**Maximum atomic spin moment and maximum gap near the Fermi level of point defects in crystals that contain oxygen**

We calculated maximum atomic spin moment and maximum gap near the Fermi level for 6 point defects in crystals that contain oxygen with revPBE+D3(BJ). Quantum ESPRESSO 7.5 was used for all runs. The results are listed below. All structures had first been relaxed using PBE.

| crystal | crystal structure | defect | max. spin moment of an atom (μB) | max. gap near the Fermi level (eV) |
|---|---|---|---|---|
| Li3PO4 | Pmn2_1 | P vacancy, cell of 31 atoms | 1.2 | 3.620 |
| Ca3SiO5 | R3m | Cu-doped, cell of 27 atoms | 0.5 | 2.283 |
| MgZnO2 | P3m1 | Zn vacancy (site 2 of 2), cell of 31 atoms | 0.4 | 1.871 |
| Al3GaO6 | R3 | Hg-doped, cell of 40 atoms | 0.2 | 2.974 |
| AsPO4 | – | F-doped, sheet, cell of 24 atoms | 0.2 | 2.177 |
| NaLiCl2O8 | Amm2 | Te-doped, cell of 24 atoms | 0.2 | 3.330 |

Of all crystals listed, the P vacancy in Li3PO4 has the largest maximum gap near the Fermi level (3.620 eV) and the Zn vacancy in MgZnO2 the smallest (1.871 eV). No clear link between the maximum atomic spin moment and the maximum gap near the Fermi level is seen here.